Below are 13 crystals of three elements. We calculated their transverse speed of sound, maximum zone-centre phonon frequency without LO shift, volume per atom and shear modulus with PET-MAD-S 1.6, using UPET.

| crystal | transverse speed of sound (km/s) | max. phonon at Γ, no LO shift (cm⁻¹) | volume per atom (Å³) | shear modulus (GPa) |
|---|---|---|---|---|
| Al2CuAg (Pmm2) | 2.58 | 320.15 | 15.0 | 41.7 |
| InAgCl2 (R-3m) | 1.01 | 177.29 | 26.0 | 4.7 |
| GaInSe3 (P6_3/mmc) | 1.79 | 263.99 | 24.9 | 17.9 |
| TaNbO4 (Pmn2_1) | 3.28 | 657.58 | 11.8 | 85.2 |
| Al2CuAg (P3m1) | 2.50 | 339.81 | 15.1 | 38.6 |
| ZrTa3C4 (Pmmm) | 3.48 | 640.38 | 11.6 | 148.0 |
| TiRu2Mo (P4/mmm) | 2.71 | 286.41 | 14.6 | 72.3 |
| TiPdSn (half-Heusler) | 2.60 | 219.69 | 19.6 | 51.9 |
| Ti4Al5Ag (P4/mmm) | 3.59 | 328.12 | 16.1 | 57.5 |
| Ge2PbSe3 (P-3m1) | 2.21 | 183.87 | 24.8 | 32.2 |
| TaSbO5 (Pm) | 3.19 | 884.12 | 13.7 | 67.4 |
| Al2CuRu (Cmmm) | 3.79 | 436.89 | 13.0 | 99.8 |
| W2TeO9 (Cmmm) | 4.43 | 960.91 | 14.8 | 117.6 |

Crystals with a higher shear modulus tend to have a higher transverse speed of sound as well. The trend is not strict. For TaNbO4 the shear modulus is 85.2 GPa, for Ti4Al5Ag it is 57.5 GPa. So TaNbO4 has the higher shear modulus. But the transverse speed of sound of TaNbO4 (3.28 km/s) is lower than that of Ti4Al5Ag (3.59 km/s). The mean shear modulus is 100.2 GPa for the 3 crystals that contain tantalum. It is 53.4 GPa for the remaining crystals.